## Crystals of space group R-3c: density and volume per atom

The table below lists density and volume per atom for 12 crystals of space group R-3c, calculated with PBE in the unnamed plane-wave code. Note on the mass column: it is determined by the formula and involves no calculation.

| crystal | mean atomic mass (u) | density (g/cm³) | volume per atom (Å³) |
|---|---|---|---|
| ZrH6 | 13.9 | 3.596 | 6.4 |
| Cu | 63.5 | 8.476 | 12.4 |
| Al4Co | 33.4 | 3.578 | 15.5 |
| Cd3F2 | 75.0 | 6.263 | 19.9 |
| Zr3Cl2 | 68.9 | 5.719 | 20.0 |
| Be2Cl3 | 24.9 | 1.909 | 21.6 |
| Se | 79.0 | 5.007 | 26.2 |
| In3As2 | 98.9 | 5.667 | 29.0 |
| Cd3Cl2 | 81.6 | 4.563 | 29.7 |
| Sn3Sb2 | 119.9 | 6.164 | 32.3 |
| Pb | 207.2 | 10.575 | 32.5 |
| Na | 23.0 | 1.016 | 37.6 |

The highest density in the table belongs to Pb (10.575 g/cm³), the lowest to Na (1.016 g/cm³). In most cases, the crystal with the higher density also has the higher mean atomic mass.

Compare Cu with In3As2: density 8.476 g/cm³ against 5.667 g/cm³, so Cu has the higher density. Its mean atomic mass, 63.5 u, is still lower than the 98.9 u of In3As2. Volume per atom: 29.0 Å³ for In3As2, 12.4 Å³ for Cu. With density equal to mean atomic mass over volume per atom, this difference is what makes In3As2 less dense, even though its atoms are heavier.